**Point defects in crystals that contain tellurium, calculated outward shift of the neighbours and maximum shift of a host atom**

The table below lists the outward shift of the neighbours and maximum shift of a host atom of 11 point defects in crystals that contain tellurium, calculated at the PBE+D3(BJ) level with VASP 6.6.1.

```
crystal      crystal structure                                                       defect  mean outward shift of neighbours (Å)  max. shift of a host atom (Å)
In4TeSe2S                  R3m                          Se-on-Te antisite, cell of 32 atoms                                 −0.05                           0.05
V2Te3Se                   P3m1            Se-on-Te antisite (site 2 of 3), cell of 24 atoms                                 −0.06                           0.06
Sb2Te3                    R-3m            Sb-on-Te antisite (6-fold site), cell of 35 atoms                                 −0.07                           0.07
Pt3TeSe5                    Cm                   Se vacancy (site 5 of 5), cell of 26 atoms                                  0.02                           0.13
WMoTe4                  P2_1/m                   Te vacancy (site 2 of 4), cell of 23 atoms                                  0.11                           0.14
ScSb3Te4Se2                 Pm            Sb-on-Te antisite (site 1 of 4), cell of 30 atoms                                 −0.14                           0.17
BiSb3Te4Se2                R3m                   Sb vacancy (site 3 of 3), cell of 29 atoms                                 −0.03                           0.19
As2Te3                    C2/m  Te-on-As antisite (next to 1 As and 5 Te), cell of 30 atoms                                  0.13                           0.22
Sb2Te2Se                    Cm                   Sb vacancy (site 6 of 6), cell of 29 atoms                                 −0.02                           0.22
MoTeS                     P3m1                   Mo vacancy (site 2 of 4), cell of 35 atoms                                  0.17                           0.28
P4Te3                     R-3m             Te-on-P antisite (3-fold site), cell of 28 atoms                                  0.27                           0.44
```

The data suggest that the outward shift of the neighbours is generally larger for crystals with a larger maximum shift of a host atom. Compare the Sb-on-Te antisite in ScSb3Te4Se2 with the Se-on-Te antisite in In4TeSe2S: maximum shift of a host atom 0.17 Å against 0.05 Å, outward shift of the neighbours −0.14 Å against −0.05 Å. Here the larger maximum shift of a host atom comes with a smaller outward shift of the neighbours, contrary to the tendency. For maximum shift of a host atom, the extremes are the Te-on-P antisite in P4Te3 at 0.44 Å and the Se-on-Te antisite in In4TeSe2S at 0.05 Å, the former being the largest and the latter the smallest in the table.